Computed minimum direct gaps of crystals that contain sulfur

This table lists the minimum direct gaps of 6 crystals that contain sulfur, as calculated with r2SCAN+rVV10 in VASP 6.6.1. All calculations start from structures relaxed with HSE06. The column for mean atomic mass is derived from the formula alone.

| crystal | structure | mean atomic mass (u) | minimum direct gap (eV) |
|---|---|---|---|
| ZnAg2SnS4 | I-4 | 66 | 1.0 |
| CdCu2SiS4 | Pmn2_1 | 49 | 1.4 |
| RhSbS | P2_13 | 86 | 1.4 |
| AgGaS2 | I-42d | 60 | 1.5 |
| ZnCu2SiS4 | Pmn2_1 | 44 | 1.7 |
| Ga2S3 | Cc | 47 | 2.3 |

Minimum direct gap ranges from 1.0 eV for ZnAg2SnS4 to 2.3 eV for Ga2S3. As a rule, a larger minimum direct gap goes with a lower mean atomic mass in this table, though not in every case. RhSbS and ZnAg2SnS4 go against this tendency. The minimum direct gap of RhSbS is larger (1.4 eV against 1.0 eV), but its mean atomic mass is higher (86 u against 66 u). It remains open from these calculations whether each crystal can be made. Several of them exist only on paper.